Formation energy, density and volume per atom calculated for crystals that contain cadmium

This table records the calculated formation energy, density and volume per atom for 7 crystals that contain cadmium. All calculations were done with PET-MAD-S 1.6 in UPET 0.3.1.

| crystal | formation energy (eV/atom) | density (g/cm³) | volume per atom (Å³) |
|---|---|---|---|
| MgCdS2 (P3m1) | -1.250 | 3.47 | 24.0 |
| Mg2Cd2HgSe5 (P3m1) | -0.942 | 5.14 | 28.1 |
| ZnCd3Se4 (P3m1) | -0.770 | 5.47 | 27.3 |
| CdSiN2 (P3m1) | -0.246 | 5.77 | 12.1 |
| Cd2BiCl (P-6m2) | -0.402 | 6.05 | 32.2 |
| ZnCd5Te6 (C2/m) | -0.393 | 6.78 | 28.4 |
| CdPbTe2 (Imma) | -0.452 | 7.55 | 31.6 |

A higher density tended to go with a higher formation energy in this set. The tendency did not hold for CdPbTe2 and CdSiN2. Although the density of CdPbTe2 was higher (7.55 g/cm³, compared with 5.77 g/cm³), its formation energy came out lower (-0.452 eV/atom, compared with -0.246 eV/atom). The formation energy ranged from -1.250 eV/atom for MgCdS2 to -0.246 eV/atom for CdSiN2, so these two crystals had the lowest and the highest formation energy in the set.